**Table of band gap, density and mean nearest-neighbour distance for crystals that contain oxygen**

Listed here are 14 crystals that contain oxygen with their band gap, density and mean nearest-neighbour distance. I obtained every value from PBEsol calculations run in VASP.

```
crystal,structure,band gap (eV),density (g/cm³),mean nearest-neighbour distance (Å)
HfTa3O8,C2/m,0.00,9.9,2.0261
CuAuO4,Amm2,0.00,8.2,1.9402
NaLiIr2O6,R3,0.00,8.2,1.9684
Ce2InO2,I4/mmm,0.00,7.1,2.5264
Ba2FeSnO6,Pmmm,0.00,6.9,2.1158
Si2SnPbO8,Imm2,1.22,6.7,1.8168
W3TeO12,Amm2,1.36,6.6,1.8694
ZrNbO4,R-3m,0.00,6.6,2.1448
Sr2LaTaO6,Pmm2,2.39,5.8,2.0951
Zn4TeO7,F-43m,0.00,5.3,1.9249
SbNO,I2_12_12_1,1.00,4.2,1.9536
ZrSiN2O,Cc,3.36,3.5,1.7313
Mg4Se3O,R3m,1.27,3.3,2.3417
NaLiCrO4,Cmcm,2.60,2.8,1.7955
```

At the top end of density is HfTa3O8 with 9.9 g/cm³. At the bottom end is NaLiCrO4 with 2.8 g/cm³. Crystals with a higher density mostly have a smaller band gap. Si2SnPbO8 and Zn4TeO7 go against this: Si2SnPbO8 has the higher density of the two (6.7 g/cm³ against 5.3 g/cm³), yet its band gap is larger (1.22 eV against 0.00 eV).